**Calculated band gaps of crystals that contain sulfur**

Here the calculated band gaps are shown for 9 crystals that contain sulfur. The values come from WC calculations carried out in Elk. The crystal structures used here were relaxed beforehand with PBEsol. The mean atomic mass is taken from the formula of each crystal and does not come from the calculations.

| crystal | structure | mean atomic mass (u) | band gap (eV) |
|---|---|---|---|
| Li2S | antifluorite | 15.31 | 3.20 |
| Ti3NiS6 | R-3 | 39.47 | 0.00 |
| NiS | rock salt | 45.38 | 0.00 |
| LaSc2S4Cl | P4/mmm | 49.06 | 0.67 |
| LaSc2S4Br | P4/mmm | 54.62 | 0.68 |
| LaSc2S4I | P4/mmm | 60.50 | 0.68 |
| SnS2 | I-42d | 60.94 | 1.72 |
| Sr2SeS | P4/mmm | 71.57 | 2.14 |
| CdHgSeS | Pmm2 | 106.01 | 0.00 |

Knowing the mean atomic mass of a crystal in this set says little about its band gap.